The table lists the shear modulus, density, longitudinal speed of sound and bulk modulus of 8 crystals of space group Pmm2 that contain oxygen, calculated with SevenNet-0 in SevenNet.

| crystal | shear modulus (GPa) | density (g/cm³) | longitudinal speed of sound (km/s) | bulk modulus (GPa) |
|---|---|---|---|---|
| K2In2TeSO2 | 5.77 | 3.8 | 3.207 | 31 |
| BaSrTiPbO6 | 51.38 | 6.5 | 4.950 | 90 |
| KLaZr2O6 | 58.22 | 5.1 | 6.317 | 127 |
| KLaTi2O6 | 68.39 | 5.0 | 6.402 | 112 |
| Ba4ZrTi2SnO12 | 71.72 | 6.0 | 5.967 | 120 |
| KLaHf2O6 | 72.36 | 7.4 | 5.692 | 144 |
| BaCaHf2O6 | 75.15 | 7.3 | 5.830 | 146 |
| Ba2SrZr3O9 | 79.72 | 5.7 | 6.677 | 147 |

At the extremes of shear modulus stand Ba2SrZr3O9 with 79.72 GPa and K2In2TeSO2 with 5.77 GPa. The bulk modulus mostly rises with the shear modulus: a higher shear modulus tends to come with a higher bulk modulus. Compare KLaTi2O6 and KLaZr2O6: the shear modulus is 68.39 GPa against 58.22 GPa, so higher for KLaTi2O6, but the bulk modulus of KLaTi2O6, 112 GPa, is lower than the 127 GPa of KLaZr2O6. The shear modulus shows no steady trend down the group: KLaTi2O6 68.39 GPa, KLaZr2O6 58.22 GPa, KLaHf2O6 72.36 GPa. Such calculations cannot tell whether each of these crystals can be made. Some exist only on paper.